Table of change in volume per atom, gap between filled and empty levels and distance to the site's neighbours for point defects in crystals that contain fluorine

The values below are calculated, not measured. They give the change in volume per atom, gap between filled and empty levels and distance to the site's neighbours of 11 point defects in crystals that contain fluorine, from PBE runs in VASP.

| crystal | crystal structure | defect | change in volume (%) | gap between filled and empty levels (eV) | mean distance to neighbours (Å) |
|---|---|---|---|---|---|
| CdPbF4 | R-3m | 25% Ga | 0.47 | 0.0 | 2.3410 |
| LuF3 | P-3m1 | Zr-doped, +1.2% biaxial strain in the (0001) plane, cell of 36 atoms | 0.07 | 0.0 | 2.2583 |
| LiAgF2 | P3m1 | Pb-doped, cell of 36 atoms | 3.93 | 0.0 | 2.3893 |
| InHF2 | P4/mmm | 12.5% O | 0.85 | 0.1 | 2.1503 |
| H4NF | P6_3mc | 12.5% O | 1.67 | 0.0 | 1.1790 |
| Na3Ag2F5 | Immm | 20% O | -3.59 | 0.0 | 2.3667 |
| CsHF2 | I4/mcm | Rb-doped, cell of 32 atoms | -1.88 | 6.5 | 3.0368 |
| YF3 | Pnma | 25% Ti | -5.00 | 0.6 | 2.1495 |
| K2TiF6 | P-3m1 | Ca-doped, cell of 27 atoms | -0.40 | 0.0 | 2.9553 |
| Cs2NaYF6 | Fm-3m | 16.7% S | 12.92 | 0.0 | 2.7587 |
| CsKF2 | P4/mmm | Ba-doped, cell of 32 atoms | 1.51 | 0.0 | 2.6489 |

Of all crystals here, Rb-doped CsHF2 has the largest distance to the site's neighbours. Its value is 3.0368 Å. The smallest distance to the site's neighbours belongs to H4NF with 12.5% O, with 1.1790 Å. No clear pattern connects the distance to the site's neighbours with the change in volume per atom in this table. The distance to the site's neighbours averages 2.8148 Å over the 3 crystals that contain caesium. Over the other crystals it averages 2.2237 Å.